For 12 films with (001) faces I calculated the minimum direct gap and mean nearest-neighbour distance with LDA, using VASP. The results are in the table.

```
crystal       crystal structure                    film  minimum direct gap (eV)  mean nearest-neighbour distance (Å)
SrPb2S3(001)                  –  9 Å, Pb at the surface                      1.0                                2.848
PbS(001)              rock salt                  11.7 Å                      1.0                                2.717
MgSe(001)             rock salt                   8.2 Å                      2.3                                2.646
LiBeAs(001)              P4/nmm                  18.2 Å                      1.1                                2.407
PdAs2(001)                 Pa-3                   6.0 Å                      0.3                                2.388
MgO(001)              rock salt                   6.2 Å                      3.6                                2.073
LiF(001)              rock salt                   9.8 Å                      7.2                                1.943
ZnSnO3(001)                C2/m                  17.4 Å                      1.5                                1.933
MgTi2O5(001)               Cmcm                   4.9 Å                      3.0                                1.801
TiO2(001)              P4_2/mnm                   8.8 Å                      2.4                                1.799
MgSiO3(001)                Pnma                   7.1 Å                      3.5                                1.798
SiO2(001)              P4_32_12                   8.6 Å                      3.7                                1.586
```

There was a general tendency for a larger mean nearest-neighbour distance to go with a smaller minimum direct gap. This did not hold for MgO(001) compared with TiO2(001). With a larger mean nearest-neighbour distance of 2.073 Å against 1.799 Å, MgO(001) still had a larger minimum direct gap, 3.6 eV against 2.4 eV. The mean nearest-neighbour distance ranged from 1.586 Å for SiO2(001) up to 2.848 Å for SrPb2S3(001). A close pair in mean nearest-neighbour distance was LiF(001) and ZnSnO3(001), at 1.943 Å and 1.933 Å. Their minimum direct gap was not close at all: 7.2 eV and 1.5 eV.